### A table of lattice parameter a, Young's modulus, Debye temperature and Poisson's ratio for crystals of space group Fmm2 that contain antimony

Calculations with PET-OMat-S, carried out in UPET, give the lattice parameter a, Young's modulus, Debye temperature and Poisson's ratio of the 11 crystals of space group Fmm2 that contain antimony listed below.

<table>
<tr><th>crystal</th><th>a (Å)</th><th>Young's modulus (GPa)</th><th>elastic Debye temperature (K)</th><th>Poisson's ratio</th></tr>
<tr><td>In3Au12Sb</td><td>9.77</td><td>37</td><td>116.2</td><td>0.44</td></tr>
<tr><td>Ag12SnSb3</td><td>9.81</td><td>44</td><td>160.7</td><td>0.40</td></tr>
<tr><td>Ag12Sn3Sb</td><td>9.80</td><td>48</td><td>169.8</td><td>0.39</td></tr>
<tr><td>In2B2SbP3</td><td>6.58</td><td>56</td><td>254.4</td><td>0.37</td></tr>
<tr><td>Mg6SbAs2P</td><td>8.75</td><td>65</td><td>334.6</td><td>0.25</td></tr>
<tr><td>Al2In2SbAs3</td><td>8.56</td><td>73</td><td>270.3</td><td>0.27</td></tr>
<tr><td>Al2Ga2Sb3As</td><td>8.65</td><td>76</td><td>279.0</td><td>0.24</td></tr>
<tr><td>Al3GaSb2As2</td><td>8.45</td><td>82</td><td>307.5</td><td>0.25</td></tr>
<tr><td>AlGa3Sb2As2</td><td>8.47</td><td>82</td><td>287.9</td><td>0.24</td></tr>
<tr><td>Al2Ga5InSb2P6</td><td>8.11</td><td>95</td><td>348.0</td><td>0.25</td></tr>
<tr><td>Ga2B2Sb3P</td><td>7.75</td><td>105</td><td>331.2</td><td>0.26</td></tr>
</table>

In most cases, a crystal with a higher Young's modulus has a smaller lattice parameter a. AlGa3Sb2As2 and In2B2SbP3 run against this tendency: the Young's modulus of AlGa3Sb2As2 is higher (82 GPa against 56 GPa), yet its lattice parameter a is larger (8.47 Å against 6.58 Å). A mean lattice parameter a of 7.80 Å is found for the 4 crystals that contain phosphorus, compared with 9.07 Å for the others. The lattice parameter a spans from 6.58 Å for In2B2SbP3 up to 9.81 Å for Ag12SnSb3.